# Computed volume per atom, density and band gap for a set of crystals of space group I4/mmm that contain carbon

Calculations with rSCAN in GPAW give the volume per atom, density and band gap of the 6 crystals of space group I4/mmm that contain carbon listed below.

| crystal | volume per atom (Å³) | density (g/cm³) | band gap (eV) |
|---|---|---|---|
| Hf2TaC3 | 11.96 | 13.3 | 0.000 |
| Hf2TiC3 | 11.78 | 10.4 | 0.000 |
| BaC2 | 23.18 | 3.9 | 1.891 |
| MgC2 | 12.19 | 2.2 | 1.967 |
| SrC2 | 19.01 | 3.3 | 1.977 |
| Li2CN2 | 11.73 | 1.5 | 4.016 |

In general, the band gap is smaller where the density is higher, though not in every case. SrC2 and MgC2 go against the tendency. With 3.3 g/cm³ against 2.2 g/cm³, the density of SrC2 is higher, while its band gap, 1.977 eV, is larger than that of MgC2, 1.967 eV.